### Results for point defects in crystals that contain silicon: maximum gap near the Fermi level, maximum atomic spin moment and defect formation energy

Calculated maximum gap near the Fermi level, maximum atomic spin moment and defect formation energy are given for 7 point defects in crystals that contain silicon. The calculations used PBEsol and were run in Quantum ESPRESSO.

```
crystal	crystal structure	defect	max. gap near the Fermi level (eV)	max. spin moment of an atom (μB)	defect formation energy (eV)
Zn2SiGeN4	Pc	Si vacancy, cell of 31 atoms	1.850	0.486	11.4
SiO2	P4_12_12	Si vacancy, cell of 23 atoms	3.842	0.729	7.4
MgSiO3	R3c	Si vacancy, cell of 39 atoms	5.399	0.369	13.5
Mg2SiSnN4	I-4	Mg vacancy (site 2 of 2), cell of 31 atoms	0.991	0.318	5.7
LiSiBO4	I-4	B-on-Si antisite, cell of 35 atoms	6.222	0.126	4.2
Si3Ge3N8	P-6	N vacancy (next to 3 Ge), cell of 27 atoms	1.491	0.049	3.1
SrSiN2	P2_1/c	N vacancy (3-fold site), cell of 31 atoms	2.039	0.030	4.4
```

In these data the maximum gap near the Fermi level is not a useful indicator of the defect formation energy. The mean maximum gap near the Fermi level is 5.154 eV over the 3 crystals that contain oxygen and 1.593 eV over all other entries. The B-on-Si antisite in LiSiBO4 has the largest maximum gap near the Fermi level in this set (6.222 eV). The smallest value is that of the Mg vacancy in Mg2SiSnN4 (0.991 eV). The defects carry no charge, and the atoms added or removed are exchanged with the pure elements.